**Lattice parameter a and lattice parameter b for a set of crystals of space group P2/m that contain nitrogen**

In tblite, we ran GFN1-xTB calculations on 6 crystals of space group P2/m that contain nitrogen. The table holds the resulting lattice parameter a and lattice parameter b.

```
crystal  a (Å)  b (Å)
Ti7MoN8  5.159   2.95
Ti6CN5   5.153   2.97
HfTi5N6  5.136   3.00
HfTi7N8  5.131   2.99
ZrTi7N8  5.114   3.00
V6CN5    4.973   2.87
```

With 5.159 Å, the lattice parameter a of Ti7MoN8 is the largest in this table. The lattice parameter a of V6CN5, 4.973 Å, is the smallest. No clear connection between the lattice parameter b and the lattice parameter a can be seen in this table.